**Computed formation energies for a set of crystals that contain indium**

The following table reports calculated formation energies for 7 crystals that contain indium. The calculations were made with PBE, and VASP was used throughout. The mean atomic mass is not a result of the calculations. It follows directly from the chemical formula.

| crystal | formation energy (eV/atom) | mean atomic mass (u) |
|---|---|---|
| LuIn4Ni2Pt2 (P6_3/mmc) | −0.50 | 126.9 |
| In4Pd (Ccce) | −0.20 | 113.1 |
| Ho4Mn4In7 (I4/mmm) | −0.16 | 112.2 |
| Er3Y7In3Fe (P6_3/mmc) | −0.28 | 108.9 |
| In8NiAg3 (P422) | −0.04 | 108.4 |
| AlGaIn2Sb4 (Fmm2) | −0.13 | 101.7 |
| AlIn5P3N3 (P31m) | 0.00 | 61.3 |

The formation energy generally decreases as the mean atomic mass increases. Where the mean atomic mass is higher, the formation energy is for the most part lower. The tendency does not hold for In4Pd and Er3Y7In3Fe. With a mean atomic mass of 113.1 u, In4Pd lies above Er3Y7In3Fe at 108.9 u, yet the formation energy of In4Pd is higher, with −0.20 eV/atom against −0.28 eV/atom.

The formation energy of Er3Y7In3Fe is −0.28 eV/atom, that of In8NiAg3 is −0.04 eV/atom, even though the two crystals hardly differ in mean atomic mass (108.9 u and 108.4 u). The highest formation energy in the table belongs to AlIn5P3N3 (0.00 eV/atom). The lowest is that of LuIn4Ni2Pt2 (−0.50 eV/atom).

These calculations leave open whether every crystal listed can be synthesised. Several of them exist only on paper.